# Crystals that contain selenium: computed minimum optical phonon frequency, maximum zone-centre phonon frequency without LO shift and minimum direct gap

The following table holds the minimum optical phonon frequency, maximum zone-centre phonon frequency without LO shift and minimum direct gap of 15 crystals that contain selenium. All values come from calculations with optB88-vdW in CP2K 2026.2.

```
crystal     structure  min. optical phonon at Γ (cm⁻¹)  max. phonon at Γ, no LO shift (cm⁻¹)  minimum direct gap (eV)
GaInSe2        P6_3mc                            -31.4                                245.62                    0.155
ZrHfSe3S         P3m1                             17.6                                310.41                    1.010
HfSnSe4         P-3m1                             18.7                                245.49                    0.974
WMoTe2Se2       P-6m2                             20.1                                280.49                    0.593
MoTeSe         P6_3mc                             20.4                                304.81                    1.092
Cd2TeSe         P-4m2                             24.8                                158.97                    0.280
SnSeS           P-3m1                             27.7                                304.41                    0.675
Ge3SnSe2S2         Pm                             29.9                                284.40                    1.150
W3Te5Se            Cm                             41.6                                247.08                    0.887
As2Te2Se         R-3m                             51.1                                211.45                    0.465
HfSeS            C2/m                             54.6                                306.83                    0.715
Zr3HfSe8        P-3m1                             56.6                                248.92                    0.505
GeSnTeSe          R3m                             56.8                                167.88                    0.593
Zr3SeS5            R3                             63.5                                317.46                    1.234
AlSe             C2/m                            112.2                                454.62                    2.345
```

AlSe gives the largest minimum direct gap, 2.345 eV. At the other end, GaInSe2 gives 0.155 eV. The maximum zone-centre phonon frequency without LO shift and the minimum direct gap tend to move together: where the maximum zone-centre phonon frequency without LO shift is higher, the minimum direct gap is usually larger too. A case that does not fit is the comparison of WMoTe2Se2 (maximum zone-centre phonon frequency without LO shift 280.49 cm⁻¹, minimum direct gap 0.593 eV) with HfSnSe4 (maximum zone-centre phonon frequency without LO shift 245.49 cm⁻¹, minimum direct gap 0.974 eV), where the higher maximum zone-centre phonon frequency without LO shift is accompanied by a smaller minimum direct gap.

A negative value in the frequency column marks an imaginary mode. Where such a mode appears, the structure does not remain stable in this form.